The table lists the distance to the site's neighbours, substitution energy and change in volume per atom of 13 point defects in crystals that contain magnesium. All values were calculated with PET-OMAD-S in UPET 0.3.1.

```
crystal      crystal structure                                                                defect  mean distance to neighbours (Å)  substitution energy (eV)  change in volume (%)
MgSc6CdC2                Fm-3m                                            Ga-doped, cell of 40 atoms                           3.1230                     −1.74                  −1.0
MgIn7                    Fm-3m                                            Ca-doped, cell of 32 atoms                           3.3265                     −1.11                   0.7
Mg3Zn5O8                  P3m1                                             Y-doped, cell of 48 atoms                           2.1498                     −0.76                   1.9
LaMg2              cubic Laves                                            Ag-doped, cell of 24 atoms                           2.9717                     −0.46                  −1.8
MgNi3C                   Pm-3m                                             B-doped, cell of 40 atoms                           1.9251                     −0.44                   0.5
MgZnO2                    Ama2                                            Ga-doped, cell of 32 atoms                           1.8875                     −0.03                   0.6
MgAl2                 I4_1/amd   In-doped, +1.5% biaxial strain in the (001) plane, cell of 24 atoms                           2.8413                      0.24                   1.6
MgSnAsP             I2_12_12_1                                            In-doped, cell of 32 atoms                           2.5768                      0.28                   0.0
Mg2Cd                     Cmcm                                            Pb-doped, cell of 36 atoms                           3.1874                      0.29                   1.5
MgHgS2                     R3m  Tl-doped, +1.5% biaxial strain in the (0001) plane, cell of 28 atoms                           2.5930                      0.39                   0.8
MgAlAu2               P6_3/mmc                                            Zn-doped, cell of 32 atoms                           2.6474                      0.40                   0.0
Li2Mg3As2Se             P4/mmm                                             I-doped, cell of 32 atoms                           2.8787                      1.25                   1.9
Mg2Si             antifluorite                                            Sb-doped, cell of 48 atoms                           2.7895                      1.66                   0.9
```

The distance to the site's neighbours does not follow the substitution energy in any clear way in this table.